**Change in volume per atom, maximum gap near the Fermi level and distance to the site's neighbours of point defects in crystals that contain tin**

The table below lists the change in volume per atom, maximum gap near the Fermi level and distance to the site's neighbours of 12 point defects in crystals that contain tin, all calculated with r2SCAN+D3(BJ) in VASP.

```
crystal     crystal structure                      defect  change in volume (%)  max. gap near the Fermi level (eV)  mean distance to neighbours (Å)
TiSn2Se2S4               P3m1                    12.5% Al                -1.425                                 0.2                             2.51
ZrSnSe2S2                P3m1  As-doped, cell of 24 atoms                -1.409                                 0.3                             2.67
ZnSnTe2                   R3m  Cu-doped, cell of 28 atoms                -2.101                                 0.4                             2.51
PtSnSe3S                   Pm                      25% Al                -4.065                                 0.4                             2.53
Sn4Se7S                    Pm   P-doped, cell of 24 atoms                -2.864                                 0.5                             2.59
SnSe2               CdI2 type  Lu-doped, cell of 27 atoms                -0.886                                 0.6                             2.79
SnC                    P6_3mc   P-doped, cell of 32 atoms                 3.536                                 0.7                             2.47
SnSeS                    P3m1                    6.67% In                -0.079                                 0.9                             2.73
SnS2                     R-3m  Zr-doped, cell of 36 atoms                 0.173                                 1.0                             2.58
Hf2SnS6                 P-3m1  Cl-doped, cell of 36 atoms                -0.345                                 1.3                             2.65
HfSnS4                  P-3m1  Zr-doped, cell of 24 atoms                 0.238                                 1.3                             2.56
BaSnF4                 P4/nmm  In-doped, cell of 24 atoms                -0.462                                 1.6                             2.19
```

The maximum gap near the Fermi level runs from 0.2 eV for TiSn2Se2S4 with 12.5% Al up to 1.6 eV for In-doped BaSnF4. Maximum gap near the Fermi level and change in volume per atom tend to move together here. The crystals with a larger maximum gap near the Fermi level mostly show a larger change in volume per atom. In-doped BaSnF4 and P-doped SnC go against this. In-doped BaSnF4 has the larger maximum gap near the Fermi level of the two (1.6 eV against 0.7 eV), yet its change in volume per atom is smaller: -0.462 % against 3.536 %. The 6 crystals that contain selenium have a mean maximum gap near the Fermi level of 0.5 eV, the others one of 1.1 eV.